## Quasiparticle mass enhancement and maximum instantaneous d-shell moment across a set of crystals of the Cu3Au type

Using w2dynamics with PBEsol+DMFT, the quasiparticle mass enhancement and maximum instantaneous d-shell moment were calculated for 9 crystals of the Cu3Au type, and the results are gathered in the table. The geometries were taken from an earlier relaxation carried out with PBEsol. DMFT describes the paramagnet at 600 K.

| crystal | mass enhancement | max. instantaneous moment of a d shell (μB) |
|---|---|---|
| TiCo3 | 1.6 | 1.6 |
| AlNi3 | 1.6 | 1.0 |
| VFe3 | 1.9 | 1.9 |
| Ni3Pt | 2.0 | 1.1 |
| AlCo3 | 2.0 | 1.5 |
| TaFe3 | 2.1 | 1.9 |
| NbFe3 | 2.1 | 1.9 |
| TiFe3 | 2.2 | 2.0 |
| Mn3Pt | 3.1 | 2.5 |

At one end of the range sits Mn3Pt, with a maximum instantaneous d-shell moment of 2.5 μB. At the other end is AlNi3, with 1.0 μB. Looking down the table, the crystals with a larger quasiparticle mass enhancement mostly show a larger maximum instantaneous d-shell moment as well. Still, there are departures from the trend, such as Ni3Pt and TiCo3. Here Ni3Pt has the larger quasiparticle mass enhancement, at 2.0 against 1.6, while its maximum instantaneous d-shell moment is smaller, at 1.1 μB against 1.6 μB.